Table 1 lists the maximum zone-centre phonon frequency without LO shift, minimum optical phonon frequency and mean nearest-neighbour distance of 13 crystals that contain phosphorus, calculated at the rev-vdW-DF2 level with CP2K. From the formula alone, the mean atomic mass is fixed, so it is not a computed result.

```
crystal    structure  max. phonon at Γ, no LO shift (cm⁻¹)  min. optical phonon at Γ (cm⁻¹)  mean atomic mass (u)  mean nearest-neighbour distance (Å)
In2AsP         P-4m2                                 283.3                               54                    84                                2.613
BaPd2P2       P4/mmm                                 297.1                               87                    82                                2.664
LaIrP         I4_1md                                 324.7                               84                   121                                2.638
GeSnP2         I-42d                                 335.9                               59                    63                                2.495
GePbP2         I-42d                                 351.9                               50                    85                                2.513
CdGeP2         I-42d                                 358.8                               54                    62                                2.424
Al2SbP         P-4m2                                 373.0                               97                    52                                2.493
AlInP2         P-4m2                                 402.4                               97                    51                                2.437
Al3InSbP3       Pmm2                                 415.3                               65                    51                                2.463
Al3AsP2        I-4m2                                 432.3                              106                    36                                2.401
Al5As3P2         R3m                                 441.0                               55                    42                                2.423
WP            I4_1md                                 446.4                              112                   107                                2.463
SrP2C           R-3m                                1256.9                              115                    40                                2.015
```

At 2.664 Å, the mean nearest-neighbour distance of BaPd2P2 is the largest in the table. That of SrP2C, 2.015 Å, is the smallest. Across the table, maximum zone-centre phonon frequency without LO shift and mean nearest-neighbour distance broadly move in opposite directions.

Exceptions do occur. Al3InSbP3 has a higher maximum zone-centre phonon frequency without LO shift than CdGeP2 (415.3 cm⁻¹ against 358.8 cm⁻¹), yet its mean nearest-neighbour distance is larger (2.463 Å against 2.424 Å). Likewise, WP shows a higher maximum zone-centre phonon frequency without LO shift than Al3AsP2 (446.4 cm⁻¹ and 432.3 cm⁻¹, respectively) but a mean nearest-neighbour distance that is larger (2.463 Å against 2.401 Å).